## Project table of point defects in crystals that contain niobium with distance to the site's neighbours and substitution energy

Below are calculated distance to the site's neighbours and substitution energy for 14 point defects in crystals that contain niobium. The method throughout is PET-OMAD-S, and the code is UPET.

```
crystal	crystal structure	defect	mean distance to neighbours (Å)	substitution energy (eV)
Hf2TiNb3N6	P3m1	Se-doped, cell of 48 atoms	2.4205	5.228
TaNbAsP	Imm2	Sb-doped, cell of 36 atoms	2.6866	1.521
NbMoN2	P-6m2	Sn-doped, cell of 36 atoms	2.3065	2.690
Nb3B2	P4/mbm	Ta-doped, cell of 30 atoms	2.4474	-0.082
Zr2NbC2N	P-3m1	Mo-doped, cell of 24 atoms	2.2504	1.395
Ta2NbAl9	Fmmm	W-doped, cell of 36 atoms	2.7966	0.704
NbWMoC3	P3m1	N-doped, cell of 24 atoms	2.2102	-1.756
Zr2NbMoC4	C2/m	N-doped, cell of 32 atoms	2.3096	-1.686
Nb3Au	Pm-3n	Li-doped, cell of 32 atoms	2.8530	1.733
Nb3Sn	Pm-3n	Mo-doped, cell of 32 atoms	3.0365	0.206
NbSnS2	P6_3/mmc	As-doped, cell of 32 atoms	2.6019	0.633
NbP	I4_1md	Ta-doped, cell of 36 atoms	2.5198	0.122
Ta3NbC4	Cmmm	Pb-doped, cell of 32 atoms	2.3279	7.441
Nb	bcc	Ti-doped, cell of 32 atoms	2.8473	0.107
```

Knowing the substitution energy of a crystal here does not tell you much about its distance to the site's neighbours. If we take only the 3 crystals that contain tantalum, the substitution energy averages 3.222 eV. Over the remaining crystals it averages 0.781 eV.

We treat the defects as neutral, and the defect energies are given for exchange of atoms with the pure elements.